## Results for crystals that contain oxygen: minimum direct gaps

The table below lists the minimum direct gaps of 13 crystals that contain oxygen, as calculated with AM05 in VASP. The calculations were performed on structures that had been relaxed beforehand with r2SCAN. The mean atomic mass is not a calculated result. It follows directly from the chemical formula.

| crystal | minimum direct gap (eV) | mean atomic mass (u) |
|---|---|---|
| HfO2 (rutile) | 3.901 | 70.16 |
| Ca2LaTaO6 (C2/m) | 3.615 | 49.60 |
| WMoO6 (Imma) | 0.156 | 46.97 |
| ScInO3 (R-3c) | 1.981 | 41.55 |
| Mg2SnO4 (Pbam) | 3.062 | 33.05 |
| TaSbO5 (I4mm) | 2.098 | 54.67 |
| ScTaPb2O6 (P4/mmm) | 2.044 | 73.63 |
| Ca2SnO4 (Pbam) | 2.991 | 37.55 |
| TaNbO5 (P2/m) | 1.775 | 50.55 |
| SrHfO3 (R-3) | 4.745 | 62.82 |
| LiNbO3 (R3c) | 3.546 | 29.57 |
| WO3 (ReO3 type) | 1.467 | 57.96 |
| BaHfAl2O6 (I-42m) | 3.441 | 46.58 |

The largest minimum direct gap in the table belongs to SrHfO3 (4.745 eV). The smallest belongs to WMoO6 (0.156 eV). From these data, no systematic connection between mean atomic mass and minimum direct gap can be identified. The mean atomic mass is nearly the same for Ca2LaTaO6 and TaNbO5 (49.60 u and 50.55 u), but their minimum direct gaps differ clearly, at 3.615 eV and 1.775 eV.